**Crystals of space group Pm: density and effective electron mass**

For 11 crystals of space group Pm, the table gives the density and effective electron mass. The calculations used PBEsol as implemented in VASP 6.6.1.

| crystal | density (g/cm³) | electron mass (mₑ) |
|---|---|---|
| ZnBe3SeO3 | 4.2 | 0.4 |
| MgZnO2 | 4.3 | 0.3 |
| Al2GaInAs3P | 4.4 | 0.1 |
| La2ScAlO6 | 5.0 | 0.6 |
| Al3Ga2In3N8 | 5.6 | 0.2 |
| MgCdSn2O4 | 5.7 | 0.5 |
| Cd3HgSeS3 | 5.7 | 0.1 |
| Zn5HgSe6 | 5.9 | 0.1 |
| TiWO5 | 6.2 | 0.7 |
| Al5Ga3In2N10 | 6.3 | 0.3 |
| AlIn3O6 | 6.4 | 0.2 |

In this set, the density does not follow the effective electron mass in any clear way.